For 11 films with (001) faces, minimum direct gap, ionisation energy and electron affinity were calculated with PBE using SIESTA. The results are given below.

| crystal | crystal structure | film | minimum direct gap (eV) | ionisation energy (eV) | electron affinity (eV) |
|---|---|---|---|---|---|
| TaAlO4(001) | P2/c | 4.9 Å | 2.67 | 6.667 | 4.0 |
| CsI(001) | rock salt | 11.7 Å | 4.14 | 5.111 | 1.0 |
| CaWO4(001) | I4_1/a | 8.6 Å | 3.89 | 7.324 | 3.4 |
| ZrHfO4(001) | P2_1 | 5.3 Å | 3.47 | 4.490 | 1.2 |
| HfO2(001) | rutile | 11.3 Å | 3.56 | 5.265 | 1.7 |
| MgZn2O3(001) | Immm | 9.0 Å | 0.68 | 5.391 | 4.7 |
| ZrO2(001) | I4_1/amd | 10.8 Å | 3.13 | 5.577 | 2.6 |
| TiS2(001) | Fd-3m | 4.8 Å | 0.93 | 5.835 | 5.1 |
| Ge(001) | P4_32_12 | 5.4 Å, H-capped | 2.05 | 5.178 | 3.3 |
| BaI2(001) | Pnma | 16.3 Å | 4.07 | 5.882 | 1.9 |
| Hf5S2O8(001) | – | 13 Å, S at the surface | 2.57 | 6.726 | 4.2 |

In general, where the electron affinity is larger, the minimum direct gap is smaller. Compare TaAlO4(001) (electron affinity 4.0 eV, minimum direct gap 2.67 eV) with Ge(001) (electron affinity 3.3 eV, minimum direct gap 2.05 eV). Here the crystal with the larger electron affinity has the larger minimum direct gap. The largest value of minimum direct gap is found for CsI(001), the smallest for MgZn2O3(001). The two values are 4.14 eV and 0.68 eV.